Refractive index and effective electron mass for crystals that contain yttrium

For this exercise, 14 crystals that contain yttrium were calculated with PBEsol in VASP, and the table gives their refractive index and effective electron mass.

```
crystal,structure,long-wavelength refractive index,electron mass (mₑ)
YScP2O8,I-4m2,1.899,3.030
LaYCl6,P-6,1.992,2.422
Y2AlGaO6,R-3,2.102,1.844
YScN2,P-4m2,2.621,0.748
Li2LuYF8,I-4,1.543,0.579
YClO,P4/nmm,2.105,0.516
LaYGa2O6,R32,2.202,0.512
YBiO3,P3m1,2.473,0.504
YGaO3,cubic perovskite,2.244,0.479
YScGaN3,Imm2,3.158,0.344
YScAlGaN4,Pm,2.520,0.306
YAl2Ga2InN6,P1,2.439,0.226
Y2GaInN4,P2/m,3.006,0.204
YGa2N3,I-4m2,2.638,0.182
```

The effective electron mass ranges from 0.182 mₑ for YGa2N3 up to 3.030 mₑ for YScP2O8. If we order the crystals by effective electron mass, the refractive index mostly falls along the list.

Check YScN2 and YGaO3 for yourself. YScN2 has the larger effective electron mass (0.748 mₑ, against 0.479 mₑ for YGaO3), yet its refractive index (2.621) is higher than that of YGaO3 (2.244). Likewise, LaYCl6 and Li2LuYF8 do not follow the tendency. For LaYCl6 we find an effective electron mass of 2.422 mₑ and a refractive index of 1.992, for Li2LuYF8 an effective electron mass of 0.579 mₑ and a refractive index of 1.543. So LaYCl6 has the larger effective electron mass, while its refractive index is higher.